# Mean nearest-neighbour distance and work function of films that contain magnesium

We calculated the mean nearest-neighbour distance and work function of 18 films that contain magnesium with PBEsol, using GPAW. The results are summarized in the table.

| crystal | crystal structure | film | mean nearest-neighbour distance (Å) | work function (eV) |
|---|---|---|---|---|
| MgAlTlCu(001) | – | 7 Å, Tl at the surface | 2.6383 | 4.20 |
| MgBi(11-20) | WC type | 3.6 Å | 2.9133 | 3.83 |
| MgAl2Cu(010) | Cmcm | 9.2 Å | 2.5347 | 3.70 |
| MgCuSn(110) | half-Heusler | 4.4 Å | 2.6002 | 4.18 |
| MgTi(110) | CsCl type | 9.4 Å | 2.7550 | 3.66 |
| Ca2MgScSi2(11-20) | – | 9 Å, Sc at the surface | 2.7786 | 3.48 |
| MgInPd6(100) | – | 8 Å, Mg at the surface | 2.7055 | 4.59 |
| LiMgAg(001) | – | 10 Å, Li at the surface | 2.7857 | 2.72 |
| Mg2Zn3(10-10) | – | 11 Å, Mg at the surface | 2.5860 | 3.78 |
| MgPb(100) | C2/m | 21.9 Å | 3.1319 | 3.79 |
| Ca2MgAgSi2(11-20) | – | 9 Å, Ag at the surface | 2.6979 | 3.58 |
| BaMg2Ge2(100) | I4/mmm | 6.9 Å | 2.7941 | 3.57 |
| MgMn2ZnGe2(100) | – | 8 Å, Zn at the surface | 2.5147 | 4.38 |
| MgSc2Al(110) | Heusler | 4.9 Å | 2.9266 | 3.96 |
| CaMgSi(11-20) | – | 9 Å, Mg at the surface | 2.7856 | 3.83 |
| MgSc(110) | CsCl type | 12.6 Å | 3.0437 | 3.85 |
| KMg3Hg2Bi3(100) | – | 7 Å, Hg at the surface | 3.0548 | 4.38 |
| MgAu(110) | CsCl type | 6.9 Å | 2.7848 | 4.09 |

Among these crystals, MgInPd6(100) has the largest work function (4.59 eV) and LiMgAg(001) the smallest (2.72 eV). In this table, the work function and the mean nearest-neighbour distance show no clear relation to each other. For Mg2Zn3(10-10) and MgPb(100), the work function is almost the same (3.78 eV against 3.79 eV), whereas the mean nearest-neighbour distance differs clearly (2.5860 Å against 3.1319 Å).